Computed density, longitudinal speed of sound, minimum optical phonon frequency and formation energy for crystals that contain sulfur

For 11 crystals that contain sulfur, the density, longitudinal speed of sound, minimum optical phonon frequency and formation energy given below were obtained from SevenNet-l3i5 calculations carried out in SevenNet 0.13.0.

| crystal | structure | density (g/cm³) | longitudinal speed of sound (km/s) | min. optical phonon at Γ (cm⁻¹) | formation energy (eV/atom) |
|---|---|---|---|---|---|
| Mg2SnS3 | Immm | 3.6 | 5.16 | 43 | -1.01 |
| Sr2Li2SeSF2 | P4mm | 3.8 | 4.91 | 79 | -2.50 |
| Mg4TeSeS2 | Cm | 2.9 | 4.82 | 51 | -1.21 |
| Al3Te2S | P-3m1 | 4.7 | 4.52 | 72 | -0.24 |
| Cd3SnS4 | Cmmm | 5.6 | 4.14 | 33 | -0.47 |
| Zn4TeSeS2 | P3m1 | 4.7 | 4.13 | 31 | -0.65 |
| Mg6Te4SeS | P3 | 3.4 | 3.98 | 49 | -1.01 |
| AlGa2InS6 | Cm | 3.5 | 3.66 | 49 | -0.68 |
| Ba2Fe4Se3S3 | Amm2 | 5.3 | 3.42 | 20 | -0.92 |
| Si4Se7S | C2 | 3.6 | 3.18 | 40 | -0.46 |
| Pb5Se4S | Immm | 7.8 | 3.12 | -39 | -0.56 |

No crystal in the table exceeds the longitudinal speed of sound of Mg2SnS3 (5.16 km/s), and none falls below that of Pb5Se4S (3.12 km/s). Longitudinal speed of sound and minimum optical phonon frequency are positively correlated in this set: crystals whose longitudinal speed of sound is higher mostly have a higher minimum optical phonon frequency. This does not apply to every pair. Mg2SnS3 has a higher longitudinal speed of sound than Al3Te2S (5.16 km/s and 4.52 km/s) and nevertheless a lower minimum optical phonon frequency (43 cm⁻¹ and 72 cm⁻¹). The tendency is also not followed by Cd3SnS4 relative to AlGa2InS6. The longitudinal speed of sound is higher for Cd3SnS4 (4.14 km/s) than for AlGa2InS6 (3.66 km/s), whereas the minimum optical phonon frequency is lower for Cd3SnS4 (33 cm⁻¹) than for AlGa2InS6 (49 cm⁻¹). Si4Se7S and Pb5Se4S have nearly the same longitudinal speed of sound (3.18 km/s and 3.12 km/s) but clearly different minimum optical phonon frequencies (40 cm⁻¹ and -39 cm⁻¹). In the table, negative phonon frequencies stand for imaginary frequencies. Where they occur, the structure is not stable in the given form.